## Comparison of crystals that contain iron by bulk modulus, volume per atom and Young's modulus

Here you will find 13 crystals that contain iron with their bulk modulus, volume per atom and Young's modulus, each value calculated using EAM as implemented in LAMMPS.

| crystal | bulk modulus (GPa) | volume per atom (Å³) | Young's modulus (GPa) |
|---|---|---|---|
| Fe2Co3Cu3 (P-4m2) | 128.52 | 11.6 | 132.4 |
| Fe5Co2Ni3 (P4/mmm) | 140.34 | 11.4 | 128.8 |
| Fe2CoNi3Pd2 (Pmm2) | 153.16 | 12.2 | 139.0 |
| Fe3CoNi7Pd (Pmm2) | 153.38 | 11.5 | 160.5 |
| FeCoPd (Pmm2) | 169.64 | 12.7 | 137.6 |
| Fe4Pd (I4/mmm) | 173.24 | 12.2 | 184.1 |
| Ta3Fe (Fm-3m) | 173.45 | 15.8 | 123.5 |
| Fe4Co5Ni (P4/mmm) | 179.33 | 11.3 | 161.1 |
| FeCo5NiPt (Immm) | 179.93 | 11.3 | 151.0 |
| Fe3Co2 (C2/m) | 184.33 | 11.4 | 188.7 |
| FeCo2Pd3 (Pmm2) | 187.40 | 13.2 | 152.6 |
| Fe2Co3Pt (Cmmm) | 225.79 | 11.4 | 209.4 |
| Fe3W (Fm-3m) | 246.90 | 12.3 | 261.6 |

As a rough rule in this set, the higher the Young's modulus, the higher the bulk modulus, with some pairs breaking the pattern. The trend does not hold for Fe2CoNi3Pd2 compared with Ta3Fe. Although Fe2CoNi3Pd2 has the higher Young's modulus, 139.0 GPa against 123.5 GPa, its bulk modulus of 153.16 GPa is lower than the 173.45 GPa of Ta3Fe. If you separate out the 10 crystals that contain cobalt, their mean Young's modulus comes to 156.1 GPa. The remaining crystals have a mean of 189.7 GPa. The Young's modulus spans a range from 123.5 GPa for Ta3Fe up to 261.6 GPa for Fe3W, which mark the lowest and highest values in the set.